Calculated density, density of states near the Fermi level, lattice parameter a and net spin moment per atom for crystals with the Heusler structure that contain palladium

All values in the table are calculated results: the density, density of states near the Fermi level, lattice parameter a and net spin moment per atom of 6 crystals with the Heusler structure that contain palladium, obtained with PBEsol in the unnamed plane-wave code.

| crystal | density (g/cm³) | DOS within 0.2 eV of the Fermi level (states/eV per atom) | a (Å) | net moment per atom (μB) |
|---|---|---|---|---|
| MnInPd2 | 10.133 | 0.47 | 6.31 | 1.1 |
| MnPd2Ge | 9.868 | 0.49 | 6.12 | 1.0 |
| MnCuPd2 | 10.114 | 0.27 | 6.01 | 1.1 |
| MnPd2As | 9.627 | 0.38 | 6.18 | 1.1 |
| MnPd2Sb | 10.026 | 0.43 | 6.37 | 1.1 |
| LiMnPd2 | 8.386 | 0.29 | 6.01 | 1.1 |

When we compare the density of states near the Fermi level with the net spin moment per atom, we see that a higher density of states near the Fermi level usually comes with a smaller net spin moment per atom.